Calculations with PBE0 in VASP supply the minimum direct gaps of 8 crystals of space group R3m that contain oxygen, and these values make up the table below. All structures entered the calculations in the form obtained from an earlier relaxation with PBEsol. It should be kept in mind that the mean atomic mass follows from the formula alone and is not a computed result.

```
crystal      minimum direct gap (eV)  mean atomic mass (u)
MgTiO3                          5.46                    24
CaTiO3                          5.25                    27
ScZnGaO4                        4.89                    35
BaTiO3                          4.89                    47
SrTiO3                          4.51                    37
ScZnInO4                        4.23                    41
PbTiO3                          4.15                    61
Zn3CdSiSnO8                     3.56                    42
```

- Of the crystals in the table, MgTiO3 has the largest minimum direct gap, at 5.46 eV, and Zn3CdSiSnO8 the smallest, at 3.56 eV.
- A general tendency may be observed here: the larger the minimum direct gap, the lower, as a rule, the mean atomic mass.
- One exception is BaTiO3. Its minimum direct gap of 4.89 eV exceeds the 4.23 eV of ScZnInO4, while its mean atomic mass, at 47 u, is higher than that of ScZnInO4, at 41 u.
- The series MgTiO3 5.46 eV, CaTiO3 5.25 eV, SrTiO3 4.51 eV, BaTiO3 4.89 eV differs only in one element, taken from successive rows of the same group. Along it, the minimum direct gap does not vary monotonically.
- Averaged over the 5 crystals that contain titanium, the minimum direct gap is 4.85 eV. For the remaining crystals the mean is 4.23 eV.